**Computed mean nearest-neighbour distance, band gap and density of selected crystals that contain lithium**

The table below gives the mean nearest-neighbour distance, band gap and density of 8 crystals that contain lithium, calculated with AM05 in Quantum ESPRESSO. The column for mean atomic mass needs no calculation, since the formula determines it. AM05 usually gives band gaps that are smaller than those measured.

```
crystal	structure	mean nearest-neighbour distance (Å)	band gap (eV)	mean atomic mass (u)	density (g/cm³)
LiN3	R-3m	1.4536	3.74	12	1.8
LiO	P6_3/mmc	1.7943	2.12	11	2.3
LiNbO3	P4mm	1.9238	1.89	30	3.9
Li2TaNbO6	R-3	1.9880	2.83	38	6.0
Li2AlPt	F-43m	2.5950	0.00	59	7.3
LiAg	CsCl type	2.6972	0.00	57	6.3
Cs2LiInCl6	Fm-3m	2.7726	2.88	60	3.6
Li2HgSn	F-43m	2.9150	0.00	83	7.3
```

Crystals with a higher density tend to have a smaller band gap. One exception is Li2TaNbO6. Its density of 6.0 g/cm³ is higher than the 2.3 g/cm³ of LiO, but its band gap, 2.83 eV, is larger than that of LiO, 2.12 eV.